### Lattice parameter a and band gap of crystals of space group P3m1 that contain sulfur

Tabulated are calculated lattice parameter a and band gap (WC, GPAW 26.7.0) for 11 crystals of space group P3m1 that contain sulfur.

| crystal | a (Å) | band gap (eV) |
|---|---|---|
| Be3CdS4 | 3.5626 | 2.0 |
| MgCdS2 | 4.0745 | 1.9 |
| Mg3Zn3Se2S4 | 3.9622 | 1.7 |
| CaBeSeS | 3.8550 | 1.6 |
| Zn4SeS3 | 3.8302 | 1.5 |
| CdZnS2 | 3.9314 | 1.3 |
| Mg3HgSe2S2 | 4.1512 | 1.1 |
| Zn3HgSe2S2 | 3.9674 | 0.7 |
| Cd3HgSe2S2 | 4.2216 | 0.2 |
| InAgS2 | 4.0898 | 0.0 |
| CdHgSeS | 4.2322 | 0.0 |

The lattice parameter a ranges from 3.5626 Å for Be3CdS4 to 4.2322 Å for CdHgSeS. A larger band gap tends to go with a smaller lattice parameter a. MgCdS2 and Zn4SeS3 run against this trend. The band gap of MgCdS2 is larger (1.9 eV against 1.5 eV), but its lattice parameter a is larger (4.0745 Å against 3.8302 Å). Averaged over the 4 crystals that contain mercury, the lattice parameter a is 4.1431 Å. The remaining crystals average 3.9008 Å.